Volume per atom and formation energy for a set of crystals of space group Pnma

Here we list volume per atom and formation energy for 9 crystals of space group Pnma. The calculations used PBE and were run in VASP 6.6.1. The mean atomic mass is given by the formula of each crystal. It is not a result of the calculations.

\begin{tabular}{lrrr}
\hline
crystal & volume per atom (Å³) & mean atomic mass (u) & formation energy (eV/atom) \\
\hline
FeCoPd4 & 14.21 & 90.08 & -0.044 \\
PrMnPb & 25.72 & 134.35 & -0.137 \\
TbMnSi2 & 16.75 & 67.51 & -0.526 \\
TiNiP & 12.48 & 45.84 & -1.076 \\
TaS & 15.90 & 106.50 & -0.693 \\
BaZnNi & 24.35 & 87.13 & -0.089 \\
NdCo2Ge & 16.79 & 83.68 & -0.299 \\
PbCO3 & 14.09 & 53.44 & -1.432 \\
TmGaNi & 17.43 & 99.12 & -0.660 \\
\hline
\end{tabular}

Among these crystals, the volume per atom of PrMnPb is largest, at 25.72 Å³. The volume per atom of TiNiP is smallest, at 12.48 Å³. Sorting by mean atomic mass roughly sorts by volume per atom too. Crystals with a higher mean atomic mass mostly have a larger volume per atom. TaS is an exception. Its mean atomic mass is higher than that of BaZnNi (106.50 u against 87.13 u). Yet its volume per atom is smaller: 15.90 Å³ against 24.35 Å³.